The degree of spin polarisation near the Fermi level, density, density of states near the Fermi level and mean nearest-neighbour distance of crystals of space group P4/mmm that contain nickel

Using VASP 6.6.1 at the r2SCAN level, the degree of spin polarisation near the Fermi level, density, density of states near the Fermi level and mean nearest-neighbour distance were worked out for 11 crystals of space group P4/mmm that contain nickel, as the table shows.

```
crystal     degree of spin polarisation (%)  density (g/cm³)  DOS within 0.2 eV of the Fermi level (states/eV per atom)  mean nearest-neighbour distance (Å)
NiPd                                  79.29           10.597                                                        1.3                                2.608
MnNi6Pd                               68.75            9.254                                                        0.9                                2.518
Fe3Co2Ni                              66.43            8.346                                                        0.8                                2.450
MnFe2NiPt2                            61.08           12.671                                                        0.7                                2.599
CoNi                                  63.63            9.195                                                        0.7                                2.429
ZnNiPd2                               65.16           10.438                                                        0.6                                2.592
Mn4In5Ni                              43.30            7.914                                                        0.6                                2.866
Fe4Co5Ni                              47.01            8.512                                                        0.5                                2.432
CaNiO2                                56.56            4.777                                                        0.5                                2.030
Mn4Ga5Ni                               2.15            7.859                                                        0.5                                2.615
Mn4Al5Ni                              25.56            5.248                                                        0.5                                2.589
```

Where the density of states near the Fermi level was higher, the degree of spin polarisation near the Fermi level was usually higher too. A counterexample came from MnFe2NiPt2 and ZnNiPd2: with 0.7 states/eV per atom the density of states near the Fermi level of MnFe2NiPt2 was higher than the 0.6 states/eV per atom of ZnNiPd2, but its degree of spin polarisation near the Fermi level of 61.08 % was lower than 65.16 %.